**Point defects in crystals that contain antimony, calculated defect formation energy and density of states near the Fermi level**

For 7 point defects in crystals that contain antimony, the defect formation energy and density of states near the Fermi level were calculated with PBE. The calculations were run in GPAW, and the results are collected in the table.

\begin{tabular}{lrrrr}
\hline
crystal & crystal structure & defect & defect formation energy (eV) & DOS within 0.4 eV of the Fermi level (states/eV per atom) \\
\hline
In2SbAs & R-3m & In vacancy, cell of 27 atoms & 0.52 & 0.457 \\
Ga4Sb3As & P3m1 & Ga vacancy (site 3 of 4), cell of 31 atoms & 1.98 & 0.245 \\
InBiSb2Te6 & Imm2 & Te vacancy (site 6 of 6), cell of 29 atoms & -0.21 & 0.419 \\
GeSb2Te3Se & R3m & Te-on-Sb antisite (site 2 of 2), cell of 28 atoms & 0.09 & 0.384 \\
Ta3Sb & Pm-3n & H interstitial, cell of 33 atoms & -0.10 & 0.430 \\
GaInSbAs & R3m & Ga vacancy, cell of 27 atoms & 1.97 & 0.310 \\
MnPtSb & half-Heusler & Pt vacancy, cell of 23 atoms & 1.85 & 0.347 \\
\hline
\end{tabular}

Of all crystals in the table, the Te vacancy in InBiSb2Te6 has the lowest defect formation energy (-0.21 eV) and the Ga vacancy in Ga4Sb3As the highest (1.98 eV). A tendency can be seen for the defect formation energy to be lower in crystals whose density of states near the Fermi level is higher. An exception is found for the In vacancy in In2SbAs and the Te vacancy in InBiSb2Te6: the density of states near the Fermi level of the In vacancy in In2SbAs is higher (0.457 states/eV per atom against 0.419 states/eV per atom), yet its defect formation energy is higher (0.52 eV against -0.21 eV). Among the listed crystals, 3 contain arsenic. Their mean defect formation energy is 1.49 eV, against 0.41 eV for the others.